Maximum zone-centre phonon frequency without LO shift, longitudinal speed of sound, elastic constant C44 and elastic constant C12 of crystals of four elements

The following table reports the maximum zone-centre phonon frequency without LO shift, longitudinal speed of sound, elastic constant C44 and elastic constant C12 of 7 crystals of four elements. All values were computed at the PBE+D3(BJ) level with SIESTA 5.4.2. It should be kept in mind that not all of these crystals are necessarily synthesisable. The calculations do not address this, and some of the structures are purely hypothetical.

```
crystal,structure,"max. phonon at Γ, no LO shift (cm⁻¹)",longitudinal speed of sound (km/s),C44 (GPa),C12 (GPa)
RbLuAsI,R3m,170.7,3.1,18,19.1
KSr2AsBr2,P-6m2,191.3,3.5,14,22.7
KSr2AsCl2,P-6m2,204.1,3.9,12,25.1
MgZn3Te2S2,P3m1,353.8,4.2,17,45.1
KAgSnF6,F-43m,512.3,3.6,2,22.1
KAgGeF6,F-43m,544.6,3.9,5,24.1
KAgSiF6,F-43m,686.8,4.5,9,30.5
```

- The data suggest that the elastic constant C12 is generally higher in crystals whose longitudinal speed of sound is higher.
- Not all crystals follow this pattern. The longitudinal speed of sound is higher for KAgSnF6 (3.6 km/s) than for KSr2AsBr2 (3.5 km/s), whereas the elastic constant C12 of KAgSnF6 (22.1 GPa) is lower than that of KSr2AsBr2 (22.7 GPa).
- Averaged over the 3 crystals that contain arsenic, the longitudinal speed of sound is 3.5 km/s, and over the others 4.0 km/s.
- The longitudinal speed of sound decreases with each step down the group, as seen in the series KAgSiF6 4.5 km/s, KAgGeF6 3.9 km/s, KAgSnF6 3.6 km/s.
- Among the crystals considered, KAgSiF6 has the highest longitudinal speed of sound (4.5 km/s) and RbLuAsI the lowest (3.1 km/s).